For this exercise we take 12 point defects in crystals that contain copper and tabulate their density of states near the Fermi level, change in volume per atom and distance to the site's neighbours. Every value was calculated with r2SCAN, using the unnamed code.

\begin{tabular}{lrrrrr}
\hline
crystal & crystal structure & defect & DOS within 0.4 eV of the Fermi level (states/eV per atom) & change in volume (\%) & mean distance to neighbours (Å) \\
\hline
Ni4CuAuSn2 & R-3m & 25\% Co & 0.70 & -0.4 & 2.8035 \\
Cu3SbSe4 & I-42m & 16.7\% Pb & 0.53 & 7.7 & 2.8981 \\
NiCuPd4Sn2 & Pmmm & Ag-doped, cell of 32 atoms & 0.41 & 1.7 & 2.8073 \\
CuAgSn & I4/mmm & 10\% Au & 0.31 & 1.4 & 2.8643 \\
GaCuSe2 & P3m1 & Al-doped, cell of 36 atoms & 0.17 & -0.1 & 2.4503 \\
Nb2Al3Cu & P6\_3/mmc & 16.7\% Pd & 0.33 & 0.6 & 2.5140 \\
In4CuAg & I422 & Ni-doped, cell of 24 atoms & 0.37 & -0.9 & 2.8120 \\
Cu & fcc & 3.7\% V & 0.36 & 1.4 & 2.5594 \\
CaCu2O3 & Pmmn & La-doped, cell of 48 atoms & 0.31 & 1.6 & 2.4517 \\
Cu4O3 & I4\_1/amd & 8.33\% N & 0.24 & -0.5 & 1.8646 \\
Ni3Cu3Sn2 & Pm & 12.5\% Cd & 0.50 & -0.2 & 2.6822 \\
Al2Cu & I4/mcm & 6.25\% V & 0.36 & 0.8 & 2.5564 \\
\hline
\end{tabular}

The distance to the site's neighbours is largest for Cu3SbSe4 with 16.7% Pb (2.8981 Å) and smallest for Cu4O3 with 8.33% N (1.8646 Å). As a general tendency, where the distance to the site's neighbours is larger, the density of states near the Fermi level is higher too. Compare CuAgSn with 10% Au with Ni3Cu3Sn2 with 12.5% Cd: CuAgSn with 10% Au has the larger distance to the site's neighbours, 2.8643 Å as against 2.6822 Å, and yet its density of states near the Fermi level (0.31 states/eV per atom) is lower than that of Ni3Cu3Sn2 with 12.5% Cd (0.50 states/eV per atom). A further case runs against the trend. For Ni-doped In4CuAg the distance to the site's neighbours is 2.8120 Å and for Ni4CuAuSn2 with 25% Co it is 2.8035 Å, so Ni-doped In4CuAg has the larger distance to the site's neighbours. Even so, the density of states near the Fermi level of Ni-doped In4CuAg, 0.37 states/eV per atom, is lower than the 0.70 states/eV per atom of Ni4CuAuSn2 with 25% Co.